# Table of band gap and electron affinity for films that contain oxygen

The table lists the band gap and electron affinity of 6 films that contain oxygen, calculated with AM05 in SIESTA. All structures come from an earlier relaxation with HSE06.

| crystal | crystal structure | film | band gap (eV) | electron affinity (eV) |
|---|---|---|---|---|
| GeO2(10-11) | P3_121 | 13.8 Å | 0.684 | 6.70 |
| YVO4(101) | I4_1/a | 13.7 Å | 3.084 | 2.66 |
| LaZnPO(101) | P4/nmm | 10.9 Å | 1.079 | 1.59 |
| CaMoO4(101) | I4_1/a | 9.5 Å | 3.794 | 2.04 |
| Sr3SiO(001) | Pnma | 3.5 Å | 0.325 | 1.00 |
| AlAgO2(10-10) | P6_3/mmc | 5.0 Å | 1.294 | 3.86 |

No clear link between the band gap and the electron affinity appears in these data. Of the crystals listed, CaMoO4(101) has the largest band gap, at 3.794 eV, and Sr3SiO(001) the smallest, at 0.325 eV.